Change in volume per atom, maximum gap near the Fermi level and distance to the site's neighbours of point defects in crystals that contain zinc

The values in this table are calculated change in volume per atom, maximum gap near the Fermi level and distance to the site's neighbours for 20 point defects in crystals that contain zinc, obtained with PBEsol as implemented in VASP.

```json
[
  {"crystal": "Mg3ZnGe2O8", "crystal structure": "R-3m", "defect": "Si-doped, cell of 28 atoms", "change in volume (%)": -1.6, "max. gap near the Fermi level (eV)": 2.6, "mean distance to neighbours (Å)": 1.680},
  {"crystal": "InGaZnO4", "crystal structure": "R3m", "defect": "Li-doped, cell of 28 atoms", "change in volume (%)": -0.6, "max. gap near the Fermi level (eV)": 1.5, "mean distance to neighbours (Å)": 2.021},
  {"crystal": "ZnO", "crystal structure": "Imm2", "defect": "25% N, −4.5% biaxial strain in the (110) plane", "change in volume (%)": -0.2, "max. gap near the Fermi level (eV)": 0.8, "mean distance to neighbours (Å)": 1.910},
  {"crystal": "MgZn3O4", "crystal structure": "P3m1", "defect": "Al-doped, cell of 48 atoms", "change in volume (%)": 0.0, "max. gap near the Fermi level (eV)": 0.8, "mean distance to neighbours (Å)": 1.806},
  {"crystal": "MgZnGe2O6", "crystal structure": "R3", "defect": "Ga-doped, cell of 40 atoms", "change in volume (%)": 0.3, "max. gap near the Fermi level (eV)": 3.0, "mean distance to neighbours (Å)": 1.982},
  {"crystal": "Mg5ZnO6", "crystal structure": "Cmmm", "defect": "Na-doped, cell of 48 atoms", "change in volume (%)": 0.5, "max. gap near the Fermi level (eV)": 3.0, "mean distance to neighbours (Å)": 2.225},
  {"crystal": "HfZnCu2Se4", "crystal structure": "I-4", "defect": "Ga-doped, cell of 32 atoms", "change in volume (%)": 0.6, "max. gap near the Fermi level (eV)": 0.7, "mean distance to neighbours (Å)": 2.521},
  {"crystal": "ScZnInO4", "crystal structure": "R3m", "defect": "Ga-doped, cell of 28 atoms", "change in volume (%)": 0.8, "max. gap near the Fermi level (eV)": 1.8, "mean distance to neighbours (Å)": 1.914},
  {"crystal": "ZnS", "crystal structure": "P6_3mc", "defect": "Se-doped, cell of 32 atoms", "change in volume (%)": 0.8, "max. gap near the Fermi level (eV)": 2.0, "mean distance to neighbours (Å)": 2.406},
  {"crystal": "MgZn2O3", "crystal structure": "P-3m1", "defect": "Al-doped, +3% biaxial strain in the (0001) plane, cell of 24 atoms", "change in volume (%)": 1.0, "max. gap near the Fermi level (eV)": 1.3, "mean distance to neighbours (Å)": 1.990},
  {"crystal": "ZnSiN2", "crystal structure": "P3m1", "defect": "11.1% In, −0.75% biaxial strain in the (0001) plane", "change in volume (%)": 1.1, "max. gap near the Fermi level (eV)": 0.9, "mean distance to neighbours (Å)": 2.139},
  {"crystal": "ZnTe", "crystal structure": "P6_422", "defect": "I-doped, cell of 24 atoms", "change in volume (%)": 1.5, "max. gap near the Fermi level (eV)": 0.6, "mean distance to neighbours (Å)": 2.928},
  {"crystal": "Cu2ZnSnSe4", "crystal structure": "I-42m", "defect": "25% Pt", "change in volume (%)": 1.7, "max. gap near the Fermi level (eV)": 0.3, "mean distance to neighbours (Å)": 2.446},
  {"crystal": "MgZn2Se3", "crystal structure": "P3m1", "defect": "Al-doped, cell of 24 atoms", "change in volume (%)": 2.0, "max. gap near the Fermi level (eV)": 1.4, "mean distance to neighbours (Å)": 2.459},
  {"crystal": "Zn2SeS", "crystal structure": "P3m1", "defect": "I-doped, cell of 32 atoms", "change in volume (%)": 3.0, "max. gap near the Fermi level (eV)": 1.4, "mean distance to neighbours (Å)": 2.767},
  {"crystal": "MgZnO2", "crystal structure": "Pmm2", "defect": "8.33% Bi", "change in volume (%)": 4.8, "max. gap near the Fermi level (eV)": 1.6, "mean distance to neighbours (Å)": 2.302},
  {"crystal": "ZnAl2O4", "crystal structure": "spinel", "defect": "Hg-doped, cell of 28 atoms", "change in volume (%)": 4.9, "max. gap near the Fermi level (eV)": 1.8, "mean distance to neighbours (Å)": 2.222},
  {"crystal": "Zn4SeS3", "crystal structure": "Pm", "defect": "12.5% In", "change in volume (%)": 5.7, "max. gap near the Fermi level (eV)": 1.1, "mean distance to neighbours (Å)": 2.599},
  {"crystal": "Zn5TeSe4", "crystal structure": "I-4m2", "defect": "20% Sb", "change in volume (%)": 8.1, "max. gap near the Fermi level (eV)": 0.2, "mean distance to neighbours (Å)": 2.969},
  {"crystal": "Mg2ZnO3", "crystal structure": "P-3m1", "defect": "Bi-doped, cell of 24 atoms", "change in volume (%)": 8.8, "max. gap near the Fermi level (eV)": 2.1, "mean distance to neighbours (Å)": 2.343}
]
```

A larger distance to the site's neighbours is, as a rule, accompanied by a larger change in volume per atom. Ga-doped HfZnCu2Se4 and Hg-doped ZnAl2O4 go against this tendency. The distance to the site's neighbours of Ga-doped HfZnCu2Se4 is larger (2.521 Å against 2.222 Å), yet its change in volume per atom is smaller: 0.6 % against 4.9 %. Although their distances to the site's neighbours are close (2.225 Å for Na-doped Mg5ZnO6, 2.222 Å for Hg-doped ZnAl2O4), the change in volume per atom of Na-doped Mg5ZnO6 is 0.5 % and that of Hg-doped ZnAl2O4 is 4.9 %. The change in volume per atom is largest for Bi-doped Mg2ZnO3 (8.8 %) and smallest for Si-doped Mg3ZnGe2O8 (-1.6 %).